For 14 crystals that contain tin we calculated the density, volume per atom and Poisson's ratio with rVV10, using the unnamed plane-wave code. The results are collected in the table below.

| crystal | density (g/cm³) | volume per atom (Å³) | Poisson's ratio |
|---|---|---|---|
| SnTeS (P4_2mc) | 4.870 | 31.64 | 0.3831 |
| SnI2 (R-3m) | 4.951 | 41.65 | 0.3113 |
| Ge3Sn5Te4 (Cm) | 5.318 | 34.40 | 0.3065 |
| Sn2Te (P2_1/m) | 5.333 | 37.89 | 0.3045 |
| GeSnI4 (P2/m) | 4.926 | 39.27 | 0.3025 |
| SnPb2I6 (P-3m1) | 5.659 | 42.21 | 0.3014 |
| Ge3SnI8 (R-3m) | 4.918 | 38.04 | 0.3012 |
| Sn3TeSe8 (R-3m) | 5.550 | 27.81 | 0.2924 |
| Sc2SnTe4 (R-3m) | 5.380 | 31.71 | 0.2755 |
| GeSnSeS (Pm) | 4.905 | 25.59 | 0.2674 |
| SnO (P4/nmm) | 5.976 | 18.71 | 0.2624 |
| HfSnSe2S2 (P3m1) | 5.787 | 24.83 | 0.2600 |
| PtSn3S8 (P-3m1) | 4.990 | 22.40 | 0.2592 |
| Pt3SnS8 (P-3m1) | 6.578 | 20.21 | 0.2380 |

The highest Poisson's ratio in the table is that of SnTeS (0.3831), and the lowest is that of Pt3SnS8 (0.2380). In general, the volume per atom tends to be larger where the Poisson's ratio is higher. SnTeS and SnPb2I6 depart from this pattern: with 0.3831 against 0.3014, SnTeS has the higher Poisson's ratio, yet its volume per atom of 31.64 Å³ is smaller than the 42.21 Å³ found for SnPb2I6. The mean Poisson's ratio is 0.3124 for the 5 crystals that contain tellurium and 0.2782 for those that do not.